**Calculated defect formation energy, maximum shift of a host atom and outward shift of the neighbours of sulfur vacancies in crystals that contain sulfur**

The table below gives the calculated defect formation energy, maximum shift of a host atom and outward shift of the neighbours of 16 sulfur vacancies in crystals that contain sulfur, obtained with rev-vdW-DF2 in VASP.

| crystal | crystal structure | defect | defect formation energy (eV) | max. shift of a host atom (Å) | mean outward shift of neighbours (Å) |
|---|---|---|---|---|---|
| TiWSe2S2 | P-6m2 | S vacancy, cell of 23 atoms | 1.5 | 0.85 | 0.26 |
| NbMoSe3S | P3m1 | S vacancy, cell of 23 atoms | 3.0 | 0.31 | 0.17 |
| NbW3SeS7 | P3m1 | S vacancy (site 7 of 7), cell of 35 atoms | 2.8 | 0.21 | 0.13 |
| CoSO | P3m1 | S vacancy, cell of 26 atoms | 0.8 | 0.14 | 0.12 |
| MoSnS4 | P-6m2 | S vacancy (next to 3 Mo), +2.4% biaxial strain in the (0001) plane, cell of 23 atoms | 3.5 | 0.31 | 0.12 |
| Hf2Se3S | P3m1 | S vacancy, cell of 23 atoms | 4.4 | 0.08 | 0.08 |
| Hf3SeS5 | P3m1 | S vacancy (site 2 of 5), cell of 35 atoms | 4.3 | 0.06 | 0.06 |
| HfTiS4 | P-3m1 | S vacancy (next to 3 Hf), cell of 23 atoms | 4.0 | 0.04 | 0.04 |
| TiSnSeS3 | P3m1 | S vacancy (site 2 of 6), cell of 35 atoms | 1.5 | 0.72 | 0.00 |
| TaWMoS6 | Cm | S vacancy (site 3 of 6), cell of 26 atoms | 3.3 | 0.07 | -0.01 |
| TaWS4 | P-6m2 | S vacancy (next to 3 W), cell of 23 atoms | 3.7 | 0.04 | -0.03 |
| WMo3SeS7 | Cm | S vacancy (site 6 of 7), cell of 23 atoms | 3.4 | 0.04 | -0.04 |
| NbWSeS3 | P3m1 | S vacancy (site 3 of 3), cell of 23 atoms | 3.7 | 0.04 | -0.04 |
| ReWMo2S8 | Pmm2 | S vacancy (next to 1 Mo and 2 Re), cell of 23 atoms | 1.6 | 0.15 | -0.05 |
| PdSeS | P2_1/c | S vacancy, cell of 23 atoms | 2.1 | 0.40 | -0.06 |
| Sr2Pb2SO3 | Fmm2 | S vacancy, cell of 31 atoms | 3.1 | 0.72 | -0.19 |

We see no obvious link between outward shift of the neighbours and maximum shift of a host atom in this set. The S vacancy in TiWSe2S2 has the largest outward shift of the neighbours in the table (0.26 Å), and the S vacancy in Sr2Pb2SO3 the smallest outward shift of the neighbours (-0.19 Å).

The defects are neutral, and their energies are for atoms exchanged with the pure elements.